Crystals of space group I4mm: mean nearest-neighbour distance and maximum zone-centre phonon frequency without LO shift

This table gives calculated values of the mean nearest-neighbour distance and maximum zone-centre phonon frequency without LO shift for 16 crystals of space group I4mm. All calculations were carried out with PET-OMat-S in UPET.

```
crystal,mean nearest-neighbour distance (Å),"max. phonon at Γ, no LO shift (cm⁻¹)"
Cd2SnSe2S,2.7481,206
InCu2AuSn2,2.7465,166
MnGe4Te3Se2,2.7445,180
AlCuSn,2.7063,212
Al3CuPt,2.6524,303
Al3CoCu,2.5231,319
Fe2Co3Ni2,2.4710,297
WSnSe5,2.4690,313
In2BSbP2,2.3599,987
Sc2AlIn2N5,2.1554,740
SrLaAlO4,2.0989,634
Ca3VBiO7,2.0850,681
HfCrRuN3,2.0837,607
HfVRuN3,2.0532,673
Ca3VPO7,1.9671,902
WGeO5,1.8277,1015
```

There is a general tendency for the maximum zone-centre phonon frequency without LO shift to fall as the mean nearest-neighbour distance rises: a larger mean nearest-neighbour distance mostly goes with a lower maximum zone-centre phonon frequency without LO shift. Compare In2BSbP2 with HfCrRuN3: In2BSbP2 has the larger mean nearest-neighbour distance (2.3599 Å against 2.0837 Å) but the higher maximum zone-centre phonon frequency without LO shift (987 cm⁻¹ against 607 cm⁻¹).